For this screening we calculated the band gaps of 19 crystals that contain silicon using HSE06 as implemented in VASP, and the results are collected in the table. Before these calculations, all structures had been relaxed with r2SCAN. The mean atomic mass listed for each crystal is fixed by its formula and is not an outcome of the calculations.

| crystal | structure | mean atomic mass (u) | band gap (eV) |
|---|---|---|---|
| Al4SiSN2 | I-42m | 25 | 0.0 |
| V2SiP2S2 | P-6m2 | 37 | 0.0 |
| ZnSiO3 | R3c | 28 | 5.8 |
| BeSiN2 | I-42d | 16 | 4.9 |
| SiGeSn2O8 | Immm | 39 | 3.4 |
| LuTaSiGeO8 | I-4m2 | 49 | 5.1 |
| ZrSi3Ge2N8 | Cc | 31 | 4.4 |
| CdAg2SiTe4 | Aem2 | 108 | 0.0 |
| SiPb6O8 | F-43m | 93 | 3.1 |
| FeRuSi4 | P4/mmm | 45 | 0.0 |
| Si2SnPbO8 | Cmmm | 43 | 2.7 |
| SiP2C | P2/m | 26 | 0.0 |
| LuNbSiGeO8 | I-4m2 | 41 | 4.5 |
| Ti2VSiC4 | P3m1 | 28 | 0.0 |
| SnSiO4 | P-3m1 | 35 | 3.6 |
| CdCu2SiO4 | Pmn2_1 | 41 | 1.0 |
| Zr2Zn4SiGeN8 | P1 | 41 | 3.6 |
| Ba2SiO4 | I4/mmm | 52 | 4.5 |
| CdCu4HgSi2O8 | Pm | 47 | 0.4 |

We see no clear connection between the band gap and the mean atomic mass across these crystals. Splitting the table helps here: crystals that contain cadmium (3 of them) average 0.5 eV in band gap, the remaining ones 2.9 eV.